Computed formation energy and density for crystals that contain lead

Calculated values of the formation energy and density are reported for 10 crystals that contain lead. VASP 6.6.1 was used throughout, with LAK as the method.

| crystal | formation energy (eV/atom) | density (g/cm³) |
|---|---|---|
| Ru4SiPb3 (R3) | 0.326 | 11.7 |
| PbO2 (rutile) | -1.024 | 9.1 |
| BaSrHfPbO6 (F-43m) | -2.844 | 7.8 |
| PbTiO3 (P4mm) | -2.685 | 7.3 |
| Ba2TiPbO6 (Fm-3m) | -2.694 | 7.1 |
| Mg2CdPb (F-43m) | 0.130 | 5.9 |
| Si3Ge5Pb2 (Imm2) | 0.186 | 5.5 |
| Ca2ZrPbO6 (Fm-3m) | -2.583 | 5.4 |
| Cd2SnPbP4 (I-4) | -0.114 | 5.1 |
| Si3Ge5SnPb (Cm) | 0.136 | 5.0 |

When the formation energy is compared with the density, no clear pattern emerges. Of all entries, Ru4SiPb3 shows the highest density (11.7 g/cm³) and Si3Ge5SnPb the lowest (5.0 g/cm³).